Calculations with G0W0@r2SCAN in VASP supplied the band gaps shown for the 9 crystals that contain yttrium in this table. Before these calculations, each structure was relaxed with r2SCAN. Mean atomic masses are listed for reference. They follow from the formulas rather than from the calculations.

\begin{tabular}{lrrr}
\hline
crystal & structure & band gap (eV) & mean atomic mass (u) \\
\hline
YN & rock salt & 0.835 & 51.46 \\
BaYSe2F & P4/mmm & 3.033 & 80.64 \\
LaYSc3BiO9 & Cm & 4.532 & 47.71 \\
LiYS2 & I-42d & 4.718 & 39.99 \\
Y3NbO7 & Cmcm & 4.668 & 42.87 \\
YSc2In2N5 & R-3m & 1.508 & 47.85 \\
YSc2InN4 & C2/m & 1.815 & 43.71 \\
YCuO2 & P6\_3/mmc & 3.645 & 46.11 \\
LaY2Sc3O9 & Cm & 5.099 & 39.71 \\
\hline
\end{tabular}

No crystal here exceeds LaY2Sc3O9 in band gap, and none falls below YN, whose value of 0.835 eV compares with 5.099 eV for LaY2Sc3O9. Crystals with a higher mean atomic mass tend to have a smaller band gap, though the trend is not strict. Not every pair follows it, however. For BaYSe2F the mean atomic mass is 80.64 u and for YSc2In2N5 it is 47.85 u, so BaYSe2F has the higher mean atomic mass, but its band gap of 3.033 eV is larger than the 1.508 eV found for YSc2In2N5. With a mean atomic mass of 47.71 u for LaYSc3BiO9 and 47.85 u for YSc2In2N5, the two are close in this respect, whereas the band gap is 4.532 eV for LaYSc3BiO9 and 1.508 eV for YSc2In2N5. Averaged over the 3 crystals that contain nitrogen, the band gap is 1.386 eV, against 4.282 eV for the rest. Whether every one of these crystals can be synthesised is not something these calculations reveal, and some are known only as hypothetical structures.